## Calculated density of states near the Fermi level and work function of films with (110) faces that contain iridium

This table contains density of states near the Fermi level and work function of 8 films with (110) faces that contain iridium. The values come from PBE calculations run in SIESTA 5.4.2. The crystal structures were relaxed with PBEsol beforehand.

| crystal | crystal structure | film | DOS within 0.2 eV of the Fermi level (states/eV per atom) | work function (eV) |
|---|---|---|---|---|
| AlIr(110) | CsCl type | 12.7 Å | 0.277 | 4.899 |
| IrO2(110) | Pa-3 | 3.4 Å | 0.321 | 4.876 |
| Co3IrRu(110) | I4mm | 7.4 Å | 1.396 | 4.707 |
| ZnIrRuSn(110) | P4mm | 6.6 Å | 0.953 | 4.543 |
| Mn2AuIr(110) | P4/mmm | 4.0 Å | 0.847 | 4.391 |
| ZnAlIr4B4(110) | C2/m | 8.5 Å | 0.552 | 4.349 |
| LaIrP(110) | I4_1md | 7.3 Å | 0.482 | 3.153 |
| CaHfZnIr(110) | F-43m | 7.0 Å | 0.601 | 2.872 |

Within this set, density of states near the Fermi level does not follow work function in any clear way.